For 10 point defects in crystals that contain copper we calculated the change in volume per atom, gap between filled and empty levels and maximum atomic spin moment with r2SCAN+rVV10, using the unnamed plane-wave code, and the results are collected in the table below.

| crystal | crystal structure | defect | change in volume (%) | gap between filled and empty levels (eV) | max. spin moment of an atom (μB) |
|---|---|---|---|---|---|
| BaCu2O2 | I4_1/amd | Ni-doped, cell of 30 atoms | -0.13 | 0.99 | 0.88 |
| CuCSN | R3m | Al-doped, cell of 52 atoms | 1.04 | 0.46 | 0.46 |
| CuPN2 | I-42d | Se-doped, cell of 40 atoms | 4.86 | 0.28 | 0.21 |
| GaCuO2 | Pna2_1 | Pb-doped, cell of 32 atoms | 3.76 | 0.05 | 0.34 |
| CuSiO3 | Pmma | 8.33% Al | -0.40 | 0.00 | 0.71 |
| CrCuS2 | R3m | Mn-doped, cell of 28 atoms | 0.54 | 0.00 | 3.85 |
| CuInS2 | I-42d | W-doped, cell of 40 atoms | -0.92 | 0.00 | 0.60 |
| InCuSe2 | I-42d | Ni-doped, cell of 32 atoms | -0.23 | 0.00 | 0.82 |
| Cu2ZnSnSe4 | I-4 | Ni-doped, cell of 40 atoms | -2.21 | 0.00 | 1.24 |
| InCuO2 | R-3m | P-doped, cell of 28 atoms | 4.46 | 0.00 | 0.11 |

The largest maximum atomic spin moment in the table belongs to Mn-doped CrCuS2, at 3.85 μB, while P-doped InCuO2 has the smallest, at 0.11 μB. As a rule, though not in every case, the crystals with a larger maximum atomic spin moment are those with a smaller change in volume per atom. A counterexample is Mn-doped CrCuS2, whose maximum atomic spin moment (3.85 μB) is larger than that of W-doped CuInS2 (0.60 μB) but whose change in volume per atom (0.54 %) is larger than the value for W-doped CuInS2 (-0.92 %). The same holds for Ni-doped BaCu2O2 relative to CuSiO3 with 8.33% Al, where the maximum atomic spin moment is larger for Ni-doped BaCu2O2 (0.88 μB versus 0.71 μB) while the change in volume per atom is larger for Ni-doped BaCu2O2, at -0.13 % against -0.40 %. The 3 crystals that contain sulfur have a mean maximum atomic spin moment of 1.64 μB, compared with 0.62 μB for the others.